For 12 films that contain zinc we calculated the minimum direct gap, electron affinity and surface energy with PBEsol, using VASP. The results are collected in the table below.

| crystal | crystal structure | film | minimum direct gap (eV) | electron affinity (eV) | surface energy (J/m²) |
|---|---|---|---|---|---|
| NaZnP(100) | P4/nmm | 10.0 Å | 0.589 | 3.214 | 0.617 |
| NaScZn4N4(100) | P2/m | 17.3 Å | 0.867 | 2.933 | 0.769 |
| ZnHg4Se5(11-20) | R3m | 4.3 Å | 1.308 | 4.119 | 0.167 |
| ZnCd3Se4(11-20) | P3m1 | 10.5 Å | 1.455 | 4.294 | 0.276 |
| ZnCd2SeS2(100) | Imm2 | 8.1 Å | 1.746 | 4.180 | 0.404 |
| ZnCdSeS(11-20) | P3m1 | 8.1 Å | 1.975 | 4.012 | 0.358 |
| Zn2PI(11-20) | R3m | 6.0 Å | 2.063 | 3.629 | 0.362 |
| BaZnO2(10-10) | P3_121 | 17.0 Å | 2.095 | 2.239 | 0.905 |
| Zn4CdSe5(100) | I-4m2 | 4.0 Å | 2.131 | 3.517 | 0.323 |
| Zn2SO(010) | Cm | 5.2 Å | 2.188 | 4.006 | 0.635 |
| ZnS(11-20) | P6_3mc | 5.7 Å | 2.703 | 3.453 | 0.535 |
| Ta2ZnO6(001) | C2 | 5.8 Å | 3.891 | 2.146 | 1.307 |

ZnCd3Se4(11-20) shows the largest electron affinity (4.294 eV) and Ta2ZnO6(001) the smallest (2.146 eV). The electron affinity broadly decreases as the surface energy increases across the table. This tendency is not without exceptions. ZnCd2SeS2(100) has a higher surface energy than Zn4CdSe5(100) (0.404 J/m² against 0.323 J/m²), yet its electron affinity is larger (4.180 eV against 3.517 eV). Averaged over the 5 crystals that contain selenium, the electron affinity is 4.024 eV. For the other crystals the mean is 3.089 eV.